### Effective hole mass, band gap and volume per atom, computed for crystals of space group P3m1 that contain oxygen

The table below lists effective hole mass, band gap and volume per atom for 10 crystals of space group P3m1 that contain oxygen, all calculated with r2SCAN in VASP.

```json
[
  {"crystal": "SiSn3O8", "hole mass (mₑ)": 3.00, "band gap (eV)": 2.647, "volume per atom (Å³)": 25.2},
  {"crystal": "LiYSO", "hole mass (mₑ)": 0.87, "band gap (eV)": 2.551, "volume per atom (Å³)": 17.7},
  {"crystal": "SiGeSn4O8", "hole mass (mₑ)": 0.94, "band gap (eV)": 1.440, "volume per atom (Å³)": 16.2},
  {"crystal": "Ba3SrTaNbO9", "hole mass (mₑ)": 1.87, "band gap (eV)": 3.631, "volume per atom (Å³)": 15.6},
  {"crystal": "YBiO3", "hole mass (mₑ)": 0.66, "band gap (eV)": 2.951, "volume per atom (Å³)": 14.6},
  {"crystal": "ZrHfTiPb3O9", "hole mass (mₑ)": 0.72, "band gap (eV)": 3.170, "volume per atom (Å³)": 13.8},
  {"crystal": "LaYIn2O6", "hole mass (mₑ)": 5.68, "band gap (eV)": 1.984, "volume per atom (Å³)": 13.6},
  {"crystal": "YAlO3", "hole mass (mₑ)": 1.33, "band gap (eV)": 3.506, "volume per atom (Å³)": 12.2},
  {"crystal": "Mg4SiSnO8", "hole mass (mₑ)": 3.63, "band gap (eV)": 3.687, "volume per atom (Å³)": 11.2},
  {"crystal": "Mg4SiGeO8", "hole mass (mₑ)": 3.83, "band gap (eV)": 4.744, "volume per atom (Å³)": 10.7}
]
```

SiSn3O8 shows the largest volume per atom in the table (25.2 Å³), while Mg4SiGeO8 shows the smallest (10.7 Å³). In most cases, a crystal whose volume per atom is larger has a smaller band gap.

Against the trend, Ba3SrTaNbO9 combines a larger volume per atom than LaYIn2O6 (15.6 Å³ versus 13.6 Å³) with a larger band gap (3.631 eV versus 1.984 eV). A further exception is SiSn3O8: its volume per atom of 25.2 Å³ is larger than the 16.2 Å³ of SiGeSn4O8, yet its band gap of 2.647 eV is larger than that of SiGeSn4O8 (1.440 eV).